## Computed elastic constant C11 and shear modulus of crystals that contain manganese

Here we have 9 crystals that contain manganese. Their elastic constant C11 and shear modulus were computed with MACE-MPA-0, using MACE 0.3.16.

| crystal | C11 (GPa) | shear modulus (GPa) |
|---|---|---|
| MnRu2Sn (Heusler) | 304.7 | 96 |
| MnNi3 (Cu3Au type) | 285.9 | 100 |
| MnFeNi3Pd3 (P4mm) | 231.9 | 74 |
| LaMn2Ge2C (P4/mmm) | 225.6 | 57 |
| MnFe2Pd9 (P4/mmm) | 218.7 | 71 |
| Zr5Mn5Si6 (P31m) | 175.8 | 56 |
| Mn2Al2GaGe (P4mm) | 145.5 | 46 |
| Mn2NiHg3 (P4/mmm) | 97.8 | 20 |
| Mn3Cr3Bi2 (P-6m2) | 85.0 | 31 |

As a rule, crystals with a higher elastic constant C11 here also have a higher shear modulus, though not every pair follows it. Look at MnRu2Sn and MnNi3 to see that the rule is not strict: MnRu2Sn has a higher elastic constant C11 (304.7 GPa against 285.9 GPa), but a lower shear modulus (96 GPa against 100 GPa). For the shear modulus, the extremes are MnNi3 (100 GPa) and Mn2NiHg3 (20 GPa).